Results for crystals of space group P-6m2: formation energy, density and mean nearest-neighbour distance

The table below lists the formation energy, density and mean nearest-neighbour distance of 8 crystals of space group P-6m2, as they were calculated with PET-OMat-S+D3(BJ) in UPET. The mean atomic mass was not a result of the calculations. It followed directly from the formula.

| crystal | formation energy (eV/atom) | density (g/cm³) | mean atomic mass (u) | mean nearest-neighbour distance (Å) |
|---|---|---|---|---|
| Ga4SeS3 | −0.6733 | 4.2 | 56.76 | 2.379 |
| Al2SeS | −0.7724 | 3.0 | 41.25 | 2.385 |
| Ga2TeS | −0.4498 | 4.8 | 74.78 | 2.476 |
| SiSn | 0.1278 | 4.5 | 73.40 | 2.480 |
| GaTlSeS | −0.3529 | 6.2 | 96.28 | 2.553 |
| GaTe | −0.3127 | 5.5 | 98.66 | 2.566 |
| La2ZnP2Te | −0.9612 | 4.5 | 88.79 | 2.613 |
| ZnPbTe2 | −0.1136 | 6.1 | 131.94 | 2.791 |

Of all the crystals listed, ZnPbTe2 had the largest mean nearest-neighbour distance and Ga4SeS3 the smallest. As a tendency, the mean nearest-neighbour distance increased along with the mean atomic mass across the table. One exception was Ga4SeS3: its mean atomic mass was higher than that of Al2SeS (56.76 u against 41.25 u), yet its mean nearest-neighbour distance, 2.379 Å, was smaller than the 2.385 Å of Al2SeS.